Using the unnamed code with PBEsol, we obtained the density, electronic permittivity, shear modulus and static permittivity of 16 crystals that contain lanthanum, listed below.

| crystal | structure | density (g/cm³) | electronic relative permittivity | shear modulus (GPa) | static relative permittivity |
|---|---|---|---|---|---|
| LaY2H6F3 | R-3m | 3.560 | 4.71 | 29 | 15.0 |
| La2YH6F3 | R-3m | 3.735 | 4.25 | 26 | 14.2 |
| LaH2F | P6/mmm | 3.871 | 3.97 | 23 | 14.0 |
| La2BrCl5 | Pm | 4.185 | 4.05 | 18 | 9.3 |
| LaScO3 | P-6m2 | 4.216 | 4.01 | 37 | 16.9 |
| La2Si2O7 | P2_1/m | 4.605 | 3.38 | 42 | 11.1 |
| Cs2LiLaF6 | Fm-3m | 4.897 | 2.50 | 11 | 11.8 |
| La2SiGeO7 | Cm | 4.901 | 3.52 | 28 | 11.9 |
| LaTeF | P6_3mc | 5.828 | 6.55 | 11 | 15.2 |
| La2HSeSF | P-6m2 | 5.973 | 7.11 | 50 | 16.7 |
| La2HSeSF | P3m1 | 5.974 | 7.11 | 50 | 16.7 |
| LaLuO3 | P-6m2 | 6.131 | 3.74 | 39 | 14.2 |
| La2O3 | P-3m1 | 6.778 | 4.89 | 44 | 26.6 |
| La2ZnSiO6 | R-3 | 6.978 | 4.97 | 57 | 28.3 |
| La2CdSiO6 | R-3 | 7.010 | 4.93 | 44 | 26.8 |
| La2MgHfO6 | R3 | 7.398 | 4.77 | 58 | 56.3 |

- As a general tendency, the shear modulus is higher in crystals whose static permittivity is higher.
- The trend does not hold for LaTeF and La2Si2O7. Although LaTeF has the higher static permittivity (15.2 versus 11.1), its shear modulus of 11 GPa is lower than the 42 GPa of La2Si2O7.
- For the 8 crystals that contain oxygen, the shear modulus averages 44 GPa. The other crystals average 27 GPa.